## Results for crystals with the rutile structure: lattice parameter a, refractive index and static permittivity

We calculate lattice parameter a, refractive index and static permittivity for 6 crystals with the rutile structure with PBEsol, using the unnamed plane-wave code, and list them below.

```
crystal	a (Å)	long-wavelength refractive index	static relative permittivity
MgF2	4.64	1.43	5.4
CaF2	5.16	1.46	6.7
MgH2	4.48	2.04	10.8
SiO2	4.19	1.87	10.9
GeO2	4.43	2.11	14.1
ThO2	5.22	2.09	17.2
```

Across the table, static permittivities and refractive indices mostly rise together. Exceptions exist, among them SiO2 and MgH2. The static permittivity of SiO2 is higher (10.9 versus 10.8), while its refractive index is lower (1.87 versus 2.04). Averaged over the 3 crystals that contain oxygen, the static permittivity is 14.1. The others average 7.6. Of all entries, ThO2 has the highest static permittivity, 17.2, and MgF2 the lowest, 5.4.